# Table of minimum direct gap and effective electron mass for crystals that contain cadmium

Listed are 7 crystals that contain cadmium and their minimum direct gap and effective electron mass. The calculations used PBEsol+D3(BJ) and were carried out in GPAW. The structures come from an earlier relaxation with r2SCAN. The mean atomic mass is given for reference. It is derived from the formula, not computed.

```
crystal,structure,minimum direct gap (eV),mean atomic mass (u),electron mass (mₑ)
ZnCd5Se3S3,P3m1,0.6,80.0,0.08
BeCd5Se3S3,P3m1,0.6,75.3,0.10
MgCd5Se3S3,P3m1,0.8,76.6,0.10
MgCd5SeS5,P31m,1.2,68.8,0.13
Cd5PbSe3S3,P3m1,0.8,91.9,0.20
RbCdCO3F,P-6m2,1.6,39.6,0.40
NaCdBO3,C2/c,2.1,32.4,0.43
```

The minimum direct gap mostly follows the effective electron mass. A larger effective electron mass usually comes with a larger minimum direct gap. Compare Cd5PbSe3S3 with MgCd5SeS5. With 0.20 mₑ against 0.13 mₑ, Cd5PbSe3S3 has the larger effective electron mass. Its minimum direct gap, however, is smaller, at 0.8 eV against 1.2 eV. The effective electron mass is largest for NaCdBO3, at 0.43 mₑ, and smallest for ZnCd5Se3S3, at 0.08 mₑ.